Calculations with PBE in VASP supply the volume per atom, lattice parameter c and net spin moment per atom outside the frozen 4f shells of the 7 crystals of space group Pmma that contain aluminium gathered in the following table.

```
crystal     volume per atom (Å³)  c (Å)  net moment per atom, without frozen 4f (μB)
NdAl3GaFe                   17.9  6.917                                          0.0
PrAl4Co                     17.9  6.923                                          0.0
PrMn2Al2Co                  17.9  7.035                                          1.3
NdAl4Co                     17.8  6.881                                          0.0
DyMnAl4                     17.7  6.838                                          0.2
DyMn2Al2Cu                  17.1  6.612                                          0.0
HoMnAl3Si                   16.9  6.637                                          0.0
```

Across the table, the lattice parameter c is largest for PrMn2Al2Co (7.035 Å) and smallest for DyMn2Al2Cu (6.612 Å). Broadly, the volume per atom and the lattice parameter c move in the same direction: the larger the one, the larger the other, with some exceptions. Against this tendency, DyMn2Al2Cu has a larger volume per atom than HoMnAl3Si (17.1 Å³ against 16.9 Å³) but a smaller lattice parameter c (6.612 Å against 6.637 Å).